**Crystals that contain tin: calculated density and mean nearest-neighbour distance**

We calculate the density and mean nearest-neighbour distance of 13 crystals that contain tin with rigid-ion Morse in LAMMPS 22 Jul 2025, and the table below gives the results. The mean atomic mass does not come from the calculations: it follows from the formula.

| crystal | structure | density (g/cm³) | mean nearest-neighbour distance (Å) | mean atomic mass (u) |
|---|---|---|---|---|
| Si6GeSnO16 | C2 | 2.87 | 1.61 | 26 |
| Si3SnO8 | Pmm2 | 4.95 | 1.83 | 28 |
| TiSi2SnO8 | Imm2 | 4.95 | 1.84 | 29 |
| MgAl2SnO6 | R32 | 5.09 | 1.91 | 29 |
| SiGeSnO6 | P2 | 3.23 | 1.67 | 35 |
| SnSiO4 | P312 | 2.88 | 1.75 | 35 |
| SnSiO4 | P-3m1 | 2.62 | 1.73 | 35 |
| SiGeSn2O8 | P-4m2 | 2.73 | 1.71 | 39 |
| CaGeSnO5 | C2/c | 4.90 | 1.86 | 39 |
| CaSnO3 | P4mm | 5.29 | 2.14 | 41 |
| ZrSnO4 | I4_1/a | 6.72 | 2.02 | 46 |
| Zn2Sn3O8 | P6_3mc | 6.52 | 2.03 | 47 |
| ZrSn3O8 | Immm | 6.53 | 2.05 | 48 |

As a tendency, the table pairs a higher density with a larger mean nearest-neighbour distance. The tendency does not hold for ZrSnO4 and CaSnO3. Although ZrSnO4 has the higher density of the two, 6.72 g/cm³ against 5.29 g/cm³, its mean nearest-neighbour distance of 2.02 Å is smaller than the 2.14 Å of CaSnO3. We split the table into the 7 crystals that contain silicon and the others. The mean density is 3.46 g/cm³ for the first group and 5.84 g/cm³ for the second.